# Computed volume per atom and density in crystals of space group Pmm2 that contain oxygen

In this table you will find 14 crystals of space group Pmm2 that contain oxygen. I computed their volume per atom and density with PBE, running VASP. The mean atomic mass in the table is not a result of the calculations. It follows directly from the formula.

```
crystal     volume per atom (Å³)  mean atomic mass (u)  density (g/cm³)
ZrTiSi2O8                  15.92                  26.9              2.8
KTiSeO                     24.32                  45.5              3.1
CsAlSO                     23.07                  52.0              3.7
Na5In3O4                   18.78                  43.6              3.9
LiNbSO                     15.39                  37.0              4.0
BaMgTi2O6                  14.25                  35.3              4.1
CsGaSO                     24.13                  62.7              4.3
Mg2ScTaO6                  14.11                  37.1              4.4
KTi2BiO6                   13.96                  44.0              5.2
Ca2SnPbO6                  15.74                  50.2              5.3
Ta3NbO10                   12.75                  56.8              7.4
BaSrHfPbO6                 15.20                  70.7              7.7
AlRuBi2O6                  12.33                  64.2              8.6
Hf3NbO8                    11.13                  63.0              9.4
```

The density ranges from 2.8 g/cm³ for ZrTiSi2O8 up to 9.4 g/cm³ for Hf3NbO8. On the whole, crystals with a higher density have a smaller volume per atom, though the rule is not strict. Compare CsGaSO and ZrTiSi2O8. The density is 4.3 g/cm³ for CsGaSO and 2.8 g/cm³ for ZrTiSi2O8, the volume per atom 24.13 Å³ and 15.92 Å³. Here the crystal with the higher density has the larger volume per atom, contrary to the trend. The larger volume per atom of CsGaSO would suggest a lower density, but its atoms are heavier on average (62.7 u against 26.9 u for ZrTiSi2O8). That is what makes CsGaSO the denser of the two. Splitting the table into the 3 crystals that contain niobium and the rest, I find mean values of density of 6.9 g/cm³ and 4.8 g/cm³.